# Calculated values of bulk modulus, formation energy, shear modulus and lattice thermal conductivity at 300 K across crystals that contain copper

For 8 crystals that contain copper, the table reports the bulk modulus, formation energy, shear modulus and lattice thermal conductivity at 300 K. All entries come from PET-OMAD-S calculations that we run in UPET.

| crystal | bulk modulus (GPa) | formation energy (eV/atom) | shear modulus (GPa) | lattice thermal conductivity at 300 K (W/(m K)) |
|---|---|---|---|---|
| Cu3SbTe4 (I-42m) | 55 | -0.0015 | 17.1 | 3.1 |
| In2CuAsTe2 (I-4m2) | 50 | -0.2079 | 20.2 | 7.7 |
| InCuTe2 (P-4m2) | 48 | -0.2120 | 17.4 | 7.7 |
| InCuSe2 (P3m1) | 56 | -0.3499 | 18.6 | 3.8 |
| In2CuAsS2 (I-4m2) | 64 | -0.3795 | 23.1 | 6.8 |
| InCuSe2 (I-42d) | 60 | -0.4025 | 20.0 | 5.6 |
| CuInS2 (P-4m2) | 73 | -0.5085 | 23.6 | 8.6 |
| Zn2AlCuS4 (I-42m) | 81 | -0.8330 | 33.8 | 14.3 |

Of all entries, Zn2AlCuS4 shows the highest lattice thermal conductivity at 300 K, at 14.3 W/(m K), while Cu3SbTe4 shows the lowest lattice thermal conductivity at 300 K, at 3.1 W/(m K). A higher lattice thermal conductivity at 300 K mostly goes with a higher shear modulus in this set. The trend does not hold for InCuTe2 and InCuSe2 (I-42d). Although the lattice thermal conductivity at 300 K of InCuTe2 is higher (7.7 W/(m K) against 5.6 W/(m K)), its shear modulus is lower (17.4 GPa against 20.0 GPa). Averaged over the 3 crystals that contain sulfur, the lattice thermal conductivity at 300 K is 9.9 W/(m K). The other crystals give a mean of 5.6 W/(m K).